**Calculated lattice parameter b and density of crystals of space group P222**

The data set covers 15 crystals of space group P222. For each of them it gives the lattice parameter b and density, calculated with PBEsol using VASP 6.6.1.

```
crystal      b (Å)  density (g/cm³)
AlGa2InSb4   7.833             6.66
AlInAu2Sb4   7.705             9.08
AlInB2Sb4    6.701             6.56
SiGeSnPb5    6.508             7.46
Mg5Cd3Te8    6.465             4.56
In4Sb2AsP    6.284             5.48
GaInCdTe4    6.187             5.78
CsYCdN2      6.144             4.79
CsRbY2Cd2N4  6.142             4.57
RbYCdN2      6.119             4.34
Mg5Cd3Se8    6.003             4.21
GaInCdSe4    5.782             5.41
Mg5Cd3S8     5.726             3.18
GaInCdS4     5.562             4.26
Sc3In5N8     4.955             5.68
```

Crystals with a higher density mostly have a larger lattice parameter b as well, though the rule does not hold for every pair. One exception is Sc3In5N8: its density is higher than that of Mg5Cd3Te8 (5.68 g/cm³ against 4.56 g/cm³), yet its lattice parameter b is smaller, at 4.955 Å against 6.465 Å. At the top end of the density range stands AlInAu2Sb4 with 9.08 g/cm³. The bottom end is Mg5Cd3S8 with 3.18 g/cm³.